**Computed density of states near the Fermi level and substitution energy for selected point defects in crystals that contain titanium**

We calculated the density of states near the Fermi level and substitution energy for 16 point defects in crystals that contain titanium with PBEsol in GPAW. The results are given in the table.

| crystal | crystal structure | defect | DOS within 0.4 eV of the Fermi level (states/eV per atom) | substitution energy (eV) |
|---|---|---|---|---|
| Ti2CuS4 | spinel | Al-doped, cell of 28 atoms | 0.54 | −0.803 |
| TiMo | CsCl type | Mn-doped, cell of 32 atoms | 1.42 | −0.184 |
| TiNbAl2Ru4 | P4/mmm | Ga-doped, cell of 32 atoms | 0.63 | 0.432 |
| TiNbAlC | P-6m2 | Ge-doped, cell of 32 atoms | 0.34 | −0.517 |
| Ti5NbN6 | P-3m1 | Zr-doped, cell of 48 atoms | 0.41 | −1.206 |
| Ti2Al9W | P4/mmm | Si-doped, cell of 24 atoms | 0.61 | 0.293 |
| TiNbSi4 | Amm2 | Ta-doped, cell of 30 atoms | 0.42 | 0.945 |
| TiAl2 | I4_1/amd | Nb-doped, cell of 24 atoms | 0.46 | 0.270 |
| TiNbH4 | R-3m | Mo-doped, cell of 24 atoms | 0.37 | 1.518 |
| TiAlNi2 | Heusler | Si-doped, cell of 32 atoms | 0.75 | −0.203 |
| ZrHfTiN3 | P3m1 | C-doped, cell of 24 atoms | 0.33 | 1.710 |
| Ti3Co3SiGe2 | P-6 | Sb-doped, cell of 27 atoms | 0.77 | 0.861 |
| Ti3TaSi4 | Pmmm | Al-doped, cell of 32 atoms | 0.58 | 0.389 |
| TiCoMo | Ima2 | Zn-doped, cell of 24 atoms | 1.08 | 0.910 |
| Ti4AlGa3 | Pmmm | Sn-doped, cell of 32 atoms | 0.75 | 0.480 |
| Ti2InN3 | P-3m1 | S-doped, cell of 24 atoms | 0.29 | 1.434 |

Of all entries, Mn-doped TiMo had the highest density of states near the Fermi level (1.42 states/eV per atom) and S-doped Ti2InN3 the lowest density of states near the Fermi level (0.29 states/eV per atom). We found no clear connection between substitution energy and density of states near the Fermi level among these crystals. Taking only the 3 crystals that contain nitrogen, we obtained a mean density of states near the Fermi level of 0.34 states/eV per atom, compared with 0.67 states/eV per atom for all others. The defect energies were computed for neutral defects, with atoms exchanged with the pure elements.